Listed here are 8 single layers with their density of states near the Fermi level and work function, calculated with LDA in CP2K 2026.2. Before these calculations, the structures were relaxed with rev-vdW-DF2.

```
crystal       DOS within 0.2 eV of the Fermi level (states/eV per atom)  work function (eV)
MnOF                                                              0.256                 6.9
MnCrP2S6                                                          0.267                 4.5
MnPSe3                                                            0.346                 5.1
TiCrTe4                                                           0.406                 5.2
Ti2MoSn2Se10                                                      0.504                 5.6
CoPI                                                              0.587                 5.1
FeCl2                                                             0.802                 5.5
CoI2                                                              1.193                 4.8
```

We find no clear link between the density of states near the Fermi level and the work function here. The 3 crystals that contain phosphorus have a mean work function of 4.9 eV. The others have a mean of 5.6 eV. The work function ranges from 4.5 eV for MnCrP2S6 to 6.9 eV for MnOF.